Calculations with PET-MAD-S 1.6 in UPET 0.3.1 give the density and minimum optical phonon frequency of 14 crystals that contain nitrogen, collected in the table below.

| crystal | density (g/cm³) | min. optical phonon at Γ (cm⁻¹) |
|---|---|---|
| YSc2In2N5 (Imm2) | 6.3 | 110.70 |
| Sr6CSN2 (P4/mmm) | 4.0 | −114.12 |
| Hf2TiC2N (I4mm) | 10.6 | 115.84 |
| TaCr3CN3 (P3m1) | 9.1 | 138.00 |
| ScAl3In4N8 (Cm) | 5.4 | 78.35 |
| GaInB2N4 (P4/mmm) | 5.9 | −705.09 |
| Hf3Si4N7 (Immm) | 9.0 | −581.92 |
| Hf2TiNb4N7 (Imm2) | 9.5 | −121.07 |
| Al3Ga4N7 (R3m) | 4.9 | 75.57 |
| ZrTi3V2N6 (Pmm2) | 6.0 | −128.44 |
| Sc3AlN4 (I4/mmm) | 4.3 | 62.41 |
| AlIn3As3N (P3m1) | 5.4 | 37.19 |
| GeSn2N4 (Pm) | 5.8 | −64.91 |
| Ti6CN5 (P2/m) | 5.3 | 179.53 |

No clear pattern links minimum optical phonon frequency and density among these crystals. Hf2TiC2N tops the list for density with 10.6 g/cm³, while Sr6CSN2 comes last with 4.0 g/cm³.

Where a frequency in this table carries a minus sign, it stands for an imaginary frequency. That is the signal that this arrangement of atoms is not a stable one.